Table of volume per atom and transverse speed of sound for crystals that contain copper

The table lists 13 crystals that contain copper. For each, it gives the volume per atom and transverse speed of sound. The values were calculated with PET-OMat-S in UPET 0.3.1. The results did not tell us which crystals can be made. Some of them exist only on paper.

```
crystal          structure  volume per atom (Å³)  transverse speed of sound (km/s)
In6NiCu2Ag3Au3          R3                19.979                             1.246
In2NiCu4Ag              Pm                14.800                             1.784
Al12CuPt3            Im-3m                15.079                             1.928
Nb2Cu               P4/mmm                18.278                             1.985
NiCu6Pt              P-6m2                12.251                             2.170
Mg2CdCuO4               Pm                13.233                             2.313
Ti6NbCu4Mo            Pmmm                15.325                             2.351
Fe2CoCu             I4/mmm                11.513                             2.630
FeCu                P4/mmm                11.815                             2.718
Ni3Cu           Cu3Au type                10.966                             2.948
Ti4CoNiCu2            P4mm                13.883                             3.053
Al3NiCuRu             P4mm                12.990                             3.434
Li2FeCuO4            I-4m2                 8.944                             4.214
```

Of all the crystals, Li2FeCuO4 reached the highest transverse speed of sound: 4.214 km/s. In6NiCu2Ag3Au3 had the lowest transverse speed of sound: 1.246 km/s. We saw a tendency in the table. Where the transverse speed of sound was higher, the volume per atom was mostly smaller.

Compare Ti4CoNiCu2 with NiCu6Pt. The transverse speed of sound of Ti4CoNiCu2 was 3.053 km/s, that of NiCu6Pt was 2.170 km/s. The volume per atom came to 13.883 Å³ and 12.251 Å³. So the volume per atom of Ti4CoNiCu2 was larger, against the tendency. The same happened with Al3NiCuRu and Fe2CoCu. Al3NiCuRu had a higher transverse speed of sound (3.434 km/s for Al3NiCuRu, 2.630 km/s for Fe2CoCu). But its volume per atom was larger, at 12.990 Å³ compared with 11.513 Å³. The mean transverse speed of sound was 3.187 km/s for the 3 crystals that contain iron. It was 2.321 km/s for all other crystals.